Listed below are the calculated Debye temperature and bulk modulus of 15 crystals that contain gallium. All values come from PBEsol calculations carried out in GPAW 26.7.0.

| crystal | structure | elastic Debye temperature (K) | bulk modulus (GPa) |
|---|---|---|---|
| VGaC2 | P6_3mc | 491.01 | 173 |
| Ga2Pt | antifluorite | 194.32 | 132 |
| Ti3Ga | P6_3/mmc | 420.16 | 129 |
| LuGa3 | Cu3Au type | 286.07 | 79 |
| GaCuSe2 | I-42d | 277.12 | 72 |
| LaAlGa | P-6m2 | 345.27 | 68 |
| GaInAs2 | P-4m2 | 272.58 | 63 |
| Li2Ga2SiGe | P-4m2 | 408.54 | 60 |
| Ga2SbAs | Pmn2_1 | 283.16 | 59 |
| AlGaBiAs | I2_12_12_1 | 249.18 | 56 |
| GaIn2Sb3 | Imm2 | 212.34 | 47 |
| LiGaSeS | Cm | 252.93 | 40 |
| ZnGaInSe4 | I-4 | 228.83 | 40 |
| KGaIn2 | F-43m | 82.72 | 31 |
| Ga2AsCl | Pmn2_1 | 175.76 | 27 |

The table shows a tendency for the Debye temperature to be higher in crystals whose bulk modulus is higher. The tendency does not hold for every pair. For Ga2Pt, the bulk modulus is higher than for Ga2SbAs (132 GPa and 59 GPa), but the Debye temperature is lower (194.32 K and 283.16 K).

Calculations of this sort leave open whether all these crystals can be made. Some of them have so far existed only on paper.